## Formation energy and volume per atom of crystals of space group P2/m

The formation energy and volume per atom given below for 13 crystals of space group P2/m were obtained from MACE-MPA-0+D3(BJ) calculations performed with MACE. The mean atomic mass listed in the table is not a calculated quantity but follows directly from the chemical formula.

```
crystal     formation energy (eV/atom)  mean atomic mass (u)  volume per atom (Å³)
BaSrSb4O12                      -2.164                  50.2                15.342
HfTi2GeO8                       -2.991                  39.6                10.756
BaSrAs4O12                      -1.998                  39.8                13.273
HfSi2GeO8                       -2.778                  36.3                 9.338
GaInCu2O4                       -1.353                  47.0                12.597
GaCuBr4                         -0.809                  75.5                25.312
ZrHf3S8                         -1.686                  73.6                21.683
Cu7AgO4                         -0.376                  51.4                13.218
ZrHf2TiS8                       -1.594                  62.7                21.171
PtSnSe2S2                       -0.462                  89.3                21.979
BaSrP4O12                       -2.496                  30.0                11.310
Bi2Te2Se                        -0.299                 150.4                32.306
BaSrBi4O12                      -1.589                  69.6                17.175
```

Bi2Te2Se shows the highest formation energy of all entries, -0.299 eV/atom. At the other end of the range lies HfTi2GeO8, with -2.991 eV/atom. As a rule, though not in every case, the mean atomic mass is higher for crystals whose formation energy is higher.

GaInCu2O4 and ZrHf3S8 provide a counterexample. The formation energy of GaInCu2O4 is higher (-1.353 eV/atom against -1.686 eV/atom), but the mean atomic mass of GaInCu2O4 is lower (47.0 u against 73.6 u). Averaged over the 8 crystals that contain oxygen, the formation energy is -1.968 eV/atom. For the other crystals the average is -0.970 eV/atom.